For 6 crystals that contain selenium, the table gives the minimum direct gaps as calculated with PBE+D3 in SIESTA. Structures come from an earlier relaxation with r2SCAN+D3(BJ). The mean atomic mass column is derived from the formula, not computed.

```json
[
  {"crystal": "Al8Se5S3", "structure": "P3m1", "minimum direct gap (eV)": 2.329, "mean atomic mass (u)": 44},
  {"crystal": "LiH3Se3C", "structure": "Pna2_1", "minimum direct gap (eV)": 2.087, "mean atomic mass (u)": 32},
  {"crystal": "Ga2SeS", "structure": "P3m1", "minimum direct gap (eV)": 1.368, "mean atomic mass (u)": 63},
  {"crystal": "Ga8Se5S3", "structure": "P3m1", "minimum direct gap (eV)": 1.208, "mean atomic mass (u)": 66},
  {"crystal": "Ga2TeSe", "structure": "P6_3mc", "minimum direct gap (eV)": 0.601, "mean atomic mass (u)": 87},
  {"crystal": "In8Se5S3", "structure": "P3m1", "minimum direct gap (eV)": 0.590, "mean atomic mass (u)": 88}
]
```

On the whole, the minimum direct gap is smaller where the mean atomic mass is higher. One exception is Al8Se5S3 compared with LiH3Se3C: a higher mean atomic mass (44 u against 32 u), but a larger minimum direct gap (2.329 eV against 2.087 eV).